## Computed Fermi velocity and density of states near the Fermi level for a set of crystals of two elements

Calculations with PBEsol+SOC in GPAW 26.7.0 give the Fermi velocity and density of states near the Fermi level of the 9 crystals of two elements listed below. Before these calculations, all structures were relaxed with a different method, PBE. Unlike the other columns, the mean atomic mass comes from the chemical formula, not from the calculations.

\begin{tabular}{lrrrr}
\hline
crystal & structure & mean Fermi velocity (×10⁵ m/s) & DOS within 0.2 eV of the Fermi level (states/eV per atom) & mean atomic mass (u) \\
\hline
ScNb & WC type & 2.88 & 1.157 & 68.9 \\
TaMo & Cmmm & 6.58 & 0.704 & 138.4 \\
Al2Pt & antifluorite & 9.40 & 0.394 & 83.0 \\
AgPt & WC type & 6.66 & 0.484 & 151.5 \\
WC & zinc blende & 3.83 & 0.517 & 97.9 \\
ZnAg & CsCl type & 13.93 & 0.249 & 86.6 \\
TiMo & Cmmm & 4.38 & 1.208 & 71.9 \\
ScAg2 & I4/mmm & 5.08 & 0.414 & 86.9 \\
ScAu2 & I4/mmm & 5.48 & 0.366 & 146.3 \\
\hline
\end{tabular}

The density of states near the Fermi level and the Fermi velocity tend to move in opposite directions: a higher density of states near the Fermi level usually comes with a lower Fermi velocity. The tendency does not hold for TaMo and ScAg2. The density of states near the Fermi level of TaMo is higher (0.704 states/eV per atom against 0.414 states/eV per atom), but its Fermi velocity is higher (6.58 ×10⁵ m/s against 5.08 ×10⁵ m/s). AgPt and ScAu2 also break the trend. The density of states near the Fermi level of AgPt is higher (0.484 states/eV per atom vs. 0.366 states/eV per atom), but its Fermi velocity is higher (6.66 ×10⁵ m/s vs. 5.48 ×10⁵ m/s). Of all entries, TiMo shows the highest density of states near the Fermi level and ZnAg the lowest density of states near the Fermi level. The 3 crystals that contain silver have a mean density of states near the Fermi level of 0.382 states/eV per atom, the others one of 0.724 states/eV per atom.